# Table of mean nearest-neighbour distance, formation energy and density across crystals of space group I4_1/amd

This memo covers 7 crystals of space group I4_1/amd. Their mean nearest-neighbour distance, formation energy and density come from PBE calculations run in CP2K and are given in the table that follows. As a rule, PBE yields slightly larger volumes than measurement, and therefore slightly lower densities.

```
crystal,mean nearest-neighbour distance (Å),formation energy (eV/atom),density (g/cm³)
LaGe2,2.824,-0.662,6.317
Tl2Ru,2.707,0.544,10.979
LuVSe4,2.380,-0.942,5.482
LuVS4,2.247,-1.227,4.189
HfTiO4,1.860,-3.227,6.548
LuVO4,1.813,-2.989,6.112
HfSiO4,1.717,-3.164,6.897
```

The largest mean nearest-neighbour distance in the table belongs to LaGe2, and the smallest mean nearest-neighbour distance belongs to HfSiO4. In most rows, a higher formation energy is paired with a larger mean nearest-neighbour distance. Treat this as a tendency, not a rule. A counterexample: Tl2Ru (formation energy 0.544 eV/atom, mean nearest-neighbour distance 2.707 Å) and LaGe2 (formation energy -0.662 eV/atom, mean nearest-neighbour distance 2.824 Å). The formation energy of Tl2Ru is higher, yet its mean nearest-neighbour distance is smaller.